Elastic constant C44 and elastic constant C33 of crystals of two elements

For 13 crystals of two elements I calculated the elastic constant C44 and elastic constant C33 with MACE-MPA-0, using MACE, and collected the results below.

```
crystal  structure  C44 (GPa)  C33 (GPa)
KC        I4_1/acd      11.07         55
CdS       wurtzite      12.79         88
Si2Sn        I-4m2      35.15        105
Al2Pd        P-62m      40.36        120
SiGe9          R3m      38.16        148
Al2Ni       I4/mmm      96.59        196
Sn3N4       P6_3/m      27.86        224
NbAl        P4/mmm     102.76        243
MnB2        P6/mmm     191.71        276
Ga2O3         R-3c      70.54        302
Mn2Si5      P4/mmm      69.49        309
Co4Ni3      I4/mmm     140.70        329
NiRu2       I4/mmm     147.45        360
```

The elastic constant C44 runs from 11.07 GPa for KC up to 191.71 GPa for MnB2. There is a rough trend. A higher elastic constant C33 usually comes with a higher elastic constant C44. This does not hold for Sn3N4 and Al2Pd, though: the elastic constant C33 of Sn3N4 is higher (224 GPa compared with 120 GPa), yet its elastic constant C44 is lower than that of Al2Pd (27.86 GPa compared with 40.36 GPa).